The 10 films that contain aluminium below are listed with their surface energy and ionisation energy, computed by PBE in the unnamed plane-wave code.

```
crystal             crystal structure   film  surface energy (J/m²)  ionisation energy (eV)
AlN(10-10)                   wurtzite  5.4 Å                   1.97                   5.655
AlGaO3(11-20)                     R-3  9.9 Å                   1.56                   7.048
AlBiO3(11-20)                     R3c  8.1 Å                   0.96                   5.272
Al3As2P(11-20)                   P3m1  6.0 Å                   0.80                   5.415
Al2GaAs2P(010)                     Cm  8.0 Å                   0.71                   5.359
Al2GaIn2P5(11-20)                 R3m  8.0 Å                   0.66                   5.476
AlGa2In2As5(11-20)                R3m  6.3 Å                   0.53                   5.055
Al2Ga3Sb5(11-20)                  R3m  8.8 Å                   0.47                   4.659
Al2Ga3SbAs4(010)                 Imm2  4.1 Å                   0.46                   4.935
Al2BiAs(11-20)                   P3m1  8.6 Å                   0.33                   4.703
```

Of the crystals listed, AlGaO3(11-20) has the highest ionisation energy (7.048 eV) and Al2Ga3Sb5(11-20) the lowest (4.659 eV). A higher ionisation energy mostly goes with a higher surface energy in these crystals. A deviation: Al2GaIn2P5(11-20) has ionisation energy 5.476 eV and surface energy 0.66 J/m², while AlBiO3(11-20) has ionisation energy 5.272 eV and surface energy 0.96 J/m². Although the ionisation energy of Al2GaIn2P5(11-20) is higher, its surface energy is lower.